**Elastic constant C13 and Young's modulus across crystals of three elements**

The numbers in this table are calculated, not measured: elastic constant C13 and Young's modulus for 9 crystals of three elements, from PW91 runs in SIESTA. Mean atomic mass comes straight from the formula, not from the calculations.

```
crystal   structure  C13 (GPa)  Young's modulus (GPa)  mean atomic mass (u)
KBiTe2         R-3m         20                  37.89                   126
ZnCd2Te3      I-4m2         27                  30.05                   112
ZnCd2Se3      I-4m2         44                  46.17                    88
GaAlSb2        P3m1         20                  70.07                    85
ZnCd2S3       I-4m2         54                  56.62                    64
Al3As2N       I-4m2         65                 121.04                    41
Mg2SeS          R3m         32                  46.92                    40
MgGeN2         P3m1         54                 165.29                    31
LiNbO3          R-3         18                 102.56                    30
```

- The Young's modulus runs from 30.05 GPa for ZnCd2Te3 up to 165.29 GPa for MgGeN2.
- Mean atomic mass and Young's modulus tend to move in opposite directions here: where the mean atomic mass is higher, the Young's modulus is mostly lower.
- GaAlSb2 and Mg2SeS don't fit this. The mean atomic mass of GaAlSb2 is higher (85 u vs. 40 u), but its Young's modulus of 70.07 GPa is higher than the 46.92 GPa of Mg2SeS.
- Splitting the table: the 3 crystals that contain cadmium average 44.28 GPa in Young's modulus, the rest 90.63 GPa.